Results for films with (110) faces: surface energy relative to the bulk and H2 and band gap

We calculate surface energy relative to the bulk and H2 and band gap for 11 films with (110) faces with PBEsol, using GPAW, and list them below.

| crystal | crystal structure | film | surface energy against bulk and H2 (J/m²) | band gap (eV) |
|---|---|---|---|---|
| GeSn(110) | zinc blende | 10.8 Å, H-capped | 0.4 | 0.5 |
| Ge(110) | diamond | 10.1 Å, H-capped | 0.4 | 0.7 |
| Sn(110) | diamond | 6.9 Å, H-capped | 0.5 | 0.8 |
| Ge3Sn(110) | C2/m | 8.0 Å, H-capped | 0.4 | 1.1 |
| Si(110) | diamond | 7.7 Å, H-capped | 0.2 | 1.1 |
| SiGe(110) | zinc blende | 7.9 Å, H-capped | 0.3 | 1.1 |
| SiGeSn(110) | C2/m | 7.9 Å, H-capped | 0.4 | 1.6 |
| SnC(110) | zinc blende | 10.7 Å, H-capped | -0.2 | 1.7 |
| C(110) | diamond | 20.1 Å, H-capped | -0.8 | 2.0 |
| SiC(110) | zinc blende | 4.6 Å, H-capped | 0.0 | 2.5 |
| SiGe3(110) | C2/m | 3.8 Å, H-capped | 0.3 | 2.6 |

At the top in surface energy relative to the bulk and H2 stands Sn(110) with 0.5 J/m², at the bottom C(110) with -0.8 J/m². Sorting by band gap roughly reverses the order by surface energy relative to the bulk and H2: the larger the band gap, the lower the surface energy relative to the bulk and H2, on the whole.

Exceptions exist, among them SiGe3(110) and SnC(110). The band gap of SiGe3(110) is larger (2.6 eV versus 1.7 eV), while its surface energy relative to the bulk and H2 is higher (0.3 J/m² versus -0.2 J/m²). Sn(110) and GeSn(110) likewise go against the tendency. The band gap of Sn(110) is larger (0.8 eV against 0.5 eV), while its surface energy relative to the bulk and H2 is higher (0.5 J/m² against 0.4 J/m² for GeSn(110)).